The table collects calculated effective hole mass and band gap for 10 crystals that contain cadmium. The method was LDA, and the program FLEUR. All structures had first been relaxed with PBE, and the calculations were then done on them. The column for mean atomic mass is included for comparison. It is fixed by the formula rather than obtained from the calculations.

| crystal | structure | hole mass (mₑ) | mean atomic mass (u) | band gap (eV) |
|---|---|---|---|---|
| ZnAl4CdO8 | F-43m | 0.9 | 29.55 | 3.0 |
| Cd2PbF6 | I4/mmm | 3.8 | 60.67 | 2.4 |
| CdPb2Cl6 | I4/mmm | 1.9 | 82.17 | 1.8 |
| CaCdSn2O6 | R3 | 2.3 | 48.59 | 1.6 |
| BeCdSi2P4 | I-4 | 0.3 | 37.69 | 1.3 |
| Mg2Cd2TeSe3 | P3m1 | 0.4 | 79.74 | 0.7 |
| CdPbTeS | R3m | 0.7 | 119.82 | 0.6 |
| CdSnPb4Te6 | P-3m1 | 0.2 | 152.13 | 0.5 |
| ZnCdTe2 | P-4m2 | 0.1 | 108.25 | 0.5 |
| MgCd2TeSe2 | P3m1 | 0.2 | 89.11 | 0.4 |

On the whole, the band gap is larger where the effective hole mass is larger, though the tendency is not without exceptions. An exception is CaCdSn2O6: its effective hole mass is larger than that of ZnAl4CdO8 (2.3 mₑ against 0.9 mₑ), yet its band gap is smaller (1.6 eV against 3.0 eV). Dividing the table into the 5 crystals that contain tellurium and those that do not gives mean effective hole mass values of 0.3 mₑ and 1.8 mₑ respectively. Of all the crystals listed, Cd2PbF6 has the largest effective hole mass (3.8 mₑ) and ZnCdTe2 the smallest (0.1 mₑ).